# Distance to the site's neighbours, density of states near the Fermi level and change in volume per atom, computed for point defects in crystals that contain barium

This table lists distance to the site's neighbours, density of states near the Fermi level and change in volume per atom for 6 point defects in crystals that contain barium, all calculated with PBEsol in SIESTA.

| crystal | crystal structure | defect | mean distance to neighbours (Å) | DOS within 0.4 eV of the Fermi level (states/eV per atom) | change in volume (%) |
|---|---|---|---|---|---|
| BaSrSi4 | P2/m | Rb-doped, cell of 24 atoms | 3.26 | 0.3 | 0.796 |
| Ba2CaOsO6 | Fm-3m | 16.7% N | 1.75 | 0.3 | 1.034 |
| BaSrNb2O6 | P4/mmm | 8.33% F | 2.15 | 0.3 | 1.373 |
| BaN2 | C2/c | 12.5% Zr | 2.70 | 0.5 | -3.274 |
| BaSi2 | CdI2 type | 16.7% Sc | 3.00 | 0.3 | -5.071 |
| BaPd2BiSb | Pmm2 | 12.5% Au | 2.84 | 0.5 | 0.868 |

Change in volume per atom and distance to the site's neighbours mostly pull in opposite directions in this table. One exception is Rb-doped BaSrSi4 against BaN2 with 12.5% Zr: Rb-doped BaSrSi4 has the larger change in volume per atom (0.796 % versus -3.274 %), but its distance to the site's neighbours is larger, 3.26 Å versus 2.70 Å. Of all the crystals listed, BaSrNb2O6 with 8.33% F comes out with the largest change in volume per atom, 1.373 %, while BaSi2 with 16.7% Sc has the smallest, -5.071 %.